## Band gaps across crystals of space group Cm that contain sulfur

Below are band gaps of 11 crystals of space group Cm that contain sulfur, calculated with r2SCAN+rVV10 using the unnamed plane-wave code. The mean atomic mass is not a computed result, it follows from the formula.

```
crystal,band gap (eV),mean atomic mass (u)
MgCd5S6,1.87,64.9
W4S3O5,1.16,76.0
BiSbS3,1.15,85.4
LaTa2AlS8,1.11,65.4
In2SeS,1.03,85.2
MoSeS,0.94,69.0
W4Te3S5,0.86,106.5
NbMoS4,0.00,52.8
TaSn2SeS5,0.00,73.1
Ta4Te5S3,0.00,121.5
TaWS4,0.00,82.2
```

I see no consistent link between the mean atomic mass and the band gap in these data. With almost equal mean atomic mass (64.9 u and 65.4 u), MgCd5S6 and LaTa2AlS8 still differ clearly in band gap (1.87 eV and 1.11 eV).